Calculated band gap, density and mean nearest-neighbour distance for crystals of space group R-3

Calculated values of band gap, density and mean nearest-neighbour distance follow for 11 crystals of space group R-3. Method: vdW-DF-cx. Program: SIESTA.

| crystal | band gap (eV) | density (g/cm³) | mean nearest-neighbour distance (Å) |
|---|---|---|---|
| LiVO3 | 2.60 | 3.600 | 1.799 |
| SiSn3O8 | 0.77 | 6.774 | 1.926 |
| LiNbO3 | 3.84 | 4.411 | 1.943 |
| LiTaO3 | 4.42 | 7.016 | 1.956 |
| LiNbCl6 | 1.93 | 2.855 | 2.394 |
| ZrHf2S6 | 0.67 | 5.494 | 2.539 |
| LiW6Se8 | 0.00 | 9.518 | 2.572 |
| TlMo6Se8 | 0.00 | 7.175 | 2.589 |
| ZrTa6 | 0.00 | 15.282 | 2.825 |
| ZrTiTa12 | 0.00 | 15.281 | 2.827 |
| LaI3 | 2.66 | 4.665 | 3.167 |

Moving down the group in LiVO3 2.60 eV, LiNbO3 3.84 eV, LiTaO3 4.42 eV, the band gap increases every time. In most cases, a larger band gap goes with a lower density. An exception: LiTaO3 has a larger band gap than LiNbCl6 (4.42 eV, 1.93 eV), but a higher density (7.016 g/cm³, 2.855 g/cm³). Grouped by whether they contain oxygen: mean band gap is 2.91 eV for the 4 that do and 0.75 eV for those that do not.